The table below collects the density and mean nearest-neighbour distance for 8 crystals of space group P4/mmm, computed with r2SCAN in the unnamed code. Unlike the other columns, the mean atomic mass follows from the formula alone.

```
crystal      mean atomic mass (u)  density (g/cm³)  mean nearest-neighbour distance (Å)
Pb2TeS                      143.5              7.7                               3.1444
GaHgTeSe                    119.2              8.0                               2.9042
YAlIn2                       86.4              6.3                               3.1685
TiGa3                        64.3              6.4                               2.7839
Ba2NaTa3O10                  62.5              6.8                               2.1008
Zr3NbN4                      52.8              7.5                               2.2448
NbAl6Mo                      43.8              4.8                               2.6938
Li2TiMoO6                    25.4              3.8                               1.9770
```

- As a rough rule in this table, a higher density goes along with a higher mean atomic mass, with some exceptions.
- One exception is Zr3NbN4 against YAlIn2: Zr3NbN4 has the higher density (7.5 g/cm³ against 6.3 g/cm³), yet its mean atomic mass is lower, 52.8 u against 86.4 u.
- Look at the volumes per atom, 22.776 Å³ for YAlIn2 and 11.735 Å³ for Zr3NbN4. Density is mean atomic mass over that volume, so the extra room in YAlIn2 outweighs its heavier atoms and makes it the less dense crystal.
- Nothing in the table has a density above that of GaHgTeSe, 8.0 g/cm³, or below that of Li2TiMoO6, 3.8 g/cm³.

Some of these crystals exist only on paper, and calculations of this kind cannot tell whether all of them can be made.